For 11 crystals that contain arsenic, mean nearest-neighbour distance and density were calculated with LDA, using CP2K. The table gives the results. No calculation went into the mean atomic mass. It is taken from the formula.

```
crystal                mean nearest-neighbour distance (Å)  mean atomic mass (u)  density (g/cm³)
MgSiAsP (I2_12_12_1)                                  2.34                  39.6             3.04
MgGeAs2 (I-42d)                                       2.46                  61.7             4.27
Al3BiSbAs (P3m1)                                      2.56                  81.1             4.98
Zn2AsO5 (P-1)                                         1.78                  35.7             5.01
Ge3As4 (P31c)                                         2.44                  73.9             5.22
Ga2InAs2P (Imm2)                                      2.40                  72.5             5.23
AlGa3In2As6 (P3m1)                                    2.46                  76.3             5.27
In5As3P2 (Imm2)                                       2.56                  86.1             5.39
GaIn3As3P (Pmm2)                                      2.50                  83.7             5.46
In8Sb3As4N (P3m1)                                     2.58                  99.8             5.89
AlGaBiAs (I2_12_12_1)                                 2.52                  95.2             6.05
```

Mean atomic mass and density tend to rise together. A higher mean atomic mass usually comes with a higher density. The tendency does not always hold. For Al3BiSbAs, the mean atomic mass is higher than for Ga2InAs2P (81.1 u against 72.5 u), and still its density is lower (4.98 g/cm³ against 5.23 g/cm³). Volume per atom decides it. For Al3BiSbAs it is 27.05 Å³, for Ga2InAs2P only 23.02 Å³. Because density is mean atomic mass over volume per atom, Al3BiSbAs ends up less dense than Ga2InAs2P in spite of its heavier atoms. The density ranges from 3.04 g/cm³ for MgSiAsP to 6.05 g/cm³ for AlGaBiAs.